### Crystals of space group Pm-3: lattice parameter a and density

The table lists the lattice parameter a and density of 6 crystals of space group Pm-3, calculated with LAK in VASP 6.6.1. The mean atomic mass follows directly from each formula.

<table>
<tr><th>crystal</th><th>a (Å)</th><th>density (g/cm³)</th><th>mean atomic mass (u)</th></tr>
<tr><td>V6GaSi</td><td>4.78</td><td>6.137</td><td>50</td></tr>
<tr><td>V6SiGe</td><td>4.77</td><td>6.234</td><td>51</td></tr>
<tr><td>Ti7Ir</td><td>5.14</td><td>6.434</td><td>66</td></tr>
<tr><td>IrMo7</td><td>5.06</td><td>11.099</td><td>108</td></tr>
<tr><td>Ta7Ir</td><td>5.27</td><td>16.508</td><td>182</td></tr>
<tr><td>IrW7</td><td>5.07</td><td>18.833</td><td>185</td></tr>
</table>

Crystals with a larger lattice parameter a mostly have a higher density as well. Against this tendency, V6GaSi has a larger lattice parameter a than V6SiGe (4.78 Å against 4.77 Å) and yet a lower density (6.137 g/cm³ against 6.234 g/cm³). For IrMo7, lattice parameter a 5.06 Å and density 11.099 g/cm³, for IrW7, 5.07 Å and 18.833 g/cm³: close in lattice parameter a, clearly apart in density. Of all entries, Ta7Ir has the largest lattice parameter a (5.27 Å) and V6SiGe the smallest (4.77 Å).